# Calculated volume per atom and density of crystals that contain tungsten

The table below lists the volume per atom and density of 10 crystals that contain tungsten, all calculated with WC in SIESTA 5.4.2.

```json
[
  {"crystal": "HfTaWN3 (P3m1)", "volume per atom (Å³)": 10.699, "density (g/cm³)": 15.140},
  {"crystal": "TiWO4 (I-4m2)", "volume per atom (Å³)": 10.833, "density (g/cm³)": 7.555},
  {"crystal": "ZrTa2WC4 (Cmmm)", "volume per atom (Å³)": 11.197, "density (g/cm³)": 12.699},
  {"crystal": "Ba2ZnWO6 (Fm-3m)", "volume per atom (Å³)": 13.315, "density (g/cm³)": 7.730},
  {"crystal": "HfWO5 (Pm)", "volume per atom (Å³)": 13.615, "density (g/cm³)": 7.707},
  {"crystal": "W3Si5Ge (Fmm2)", "volume per atom (Å³)": 13.809, "density (g/cm³)": 10.215},
  {"crystal": "WMoO6 (Amm2)", "volume per atom (Å³)": 14.050, "density (g/cm³)": 5.552},
  {"crystal": "HfWO5 (Pmn2_1)", "volume per atom (Å³)": 14.180, "density (g/cm³)": 7.400},
  {"crystal": "HfWO5 (I4mm)", "volume per atom (Å³)": 19.116, "density (g/cm³)": 5.489},
  {"crystal": "KAgWCl6 (F-43m)", "volume per atom (Å³)": 23.443, "density (g/cm³)": 4.278}
]
```

Of the crystals listed, KAgWCl6 has the largest volume per atom (23.443 Å³), while the smallest volume per atom belongs to HfTaWN3 (10.699 Å³). The density and the volume per atom broadly move in opposite directions. Where the density is higher, the volume per atom is usually smaller. A counterexample is provided by W3Si5Ge, whose density of 10.215 g/cm³ is higher than the 7.555 g/cm³ of TiWO4, while its volume per atom of 13.809 Å³ is larger than that of TiWO4, which is 10.833 Å³. Density is the mean atomic mass divided by the volume per atom. For W3Si5Ge the volume per atom is larger than for TiWO4, but the mean atomic mass is larger still in proportion, 85 u against 49 u. This is why W3Si5Ge is the denser crystal. Some of these crystals exist only on paper, and calculations of this kind do not reveal whether they can be made.